Calculations with HSEsol in VASP 6.6.1 supply the band gaps of 19 crystals that contain tin, which the following table sets side by side. The structures come from an earlier relaxation with r2SCAN. We take the mean atomic mass straight from each formula rather than from the calculations.

| crystal | structure | band gap (eV) | mean atomic mass (u) |
|---|---|---|---|
| Sc2GeSnO7 | Cm | 5.3 | 35.75 |
| SiGeSn2O8 | C2/m | 3.3 | 38.84 |
| GeSnO4 | P2_1/c | 2.9 | 42.56 |
| GeSnO4 | Cmmm | 2.8 | 42.56 |
| VSn3O8 | Immm | 3.0 | 44.59 |
| Sr2ZrSnO6 | Fm-3m | 5.7 | 48.12 |
| Y4Hf2TiSnO14 | C2/m | 4.7 | 50.14 |
| CdCu2SnO4 | C2/m | 1.4 | 52.78 |
| Ge2Sn3C3 | R3m | 0.0 | 67.18 |
| ZrSn2Pb3O9 | Pmm2 | 3.1 | 72.95 |
| SiSnAs2 | I-42d | 0.0 | 74.16 |
| Cs2SnBr2Cl4 | I4/mmm | 3.2 | 76.24 |
| SnSeS | C2 | 1.2 | 76.58 |
| Cs2SnBr4Cl2 | I4/mmm | 2.6 | 86.12 |
| CaSn2Sb2 | P-3m1 | 0.0 | 104.20 |
| Sn2TeSe | P4/mmm | 0.0 | 111.00 |
| Sn3Te2Se | C2/m | 0.0 | 115.05 |
| GeSn4PbTe6 | C2/m | 0.4 | 126.69 |
| HfAu2Sn | Heusler | 0.0 | 172.78 |

ZrSn2Pb3O9 and SiSnAs2 have nearly the same mean atomic mass, 72.95 u and 74.16 u, but clearly different band gaps, 3.1 eV and 0.0 eV. Sort the crystals by mean atomic mass, and their band gaps mostly run the other way. With a mean atomic mass of 86.12 u, Cs2SnBr4Cl2 outranks Ge2Sn3C3 at 67.18 u. Its band gap, however, comes out larger: 2.6 eV for Cs2SnBr4Cl2 against 0.0 eV for Ge2Sn3C3. On average, the band gap comes to 3.6 eV for the 9 crystals that contain oxygen and to 0.7 eV for the rest.